The table below holds the transverse speed of sound and volume per atom for 15 crystals that contain selenium. All values are computed with SevenNet-l3i5 in SevenNet 0.13.0.

| crystal | transverse speed of sound (km/s) | volume per atom (Å³) |
|---|---|---|
| Ca5Se4O (I4/mmm) | 2.8 | 24.43 |
| MnBe3Se4 (P-43m) | 2.8 | 19.67 |
| Sr2Li2SeSF2 (P4mm) | 2.8 | 18.71 |
| La4Se3SO4 (Cm) | 2.3 | 20.68 |
| Sn2SeS3 (R-3m) | 2.0 | 25.43 |
| La2SeSO (Pmn2_1) | 2.0 | 24.40 |
| Zn5Te4Se (I-4m2) | 1.9 | 28.32 |
| AlGa3Ag4Se8 (C2) | 1.7 | 25.75 |
| ZnCd5Se5S (Pm) | 1.7 | 28.14 |
| InSe (rock salt) | 1.7 | 26.14 |
| Cd4Te2SeS (P3m1) | 1.5 | 32.14 |
| ZrSnSe3 (R3m) | 1.5 | 30.84 |
| Ag2SiSe3 (Cmc2_1) | 1.4 | 25.44 |
| ZnCd2Hg3Te3Se3 (Cm) | 1.4 | 32.33 |
| Sn4Se7S (C2) | 1.1 | 33.99 |

I see a tendency for crystals with a larger volume per atom to have a lower transverse speed of sound, with some exceptions. This does not hold for Zn5Te4Se and Ag2SiSe3: Zn5Te4Se has the larger volume per atom of the two, 28.32 Å³ against 25.44 Å³, and still the higher transverse speed of sound, 1.9 km/s against 1.4 km/s. Ca5Se4O and La2SeSO show how far apart the transverse speed of sound can be at nearly equal volume per atom: 24.43 Å³ and 24.40 Å³ for the volume per atom, 2.8 km/s and 2.0 km/s for the transverse speed of sound. Of the crystals in the table, 3 contain tellurium. Their mean volume per atom is 30.93 Å³, while the others average 25.30 Å³.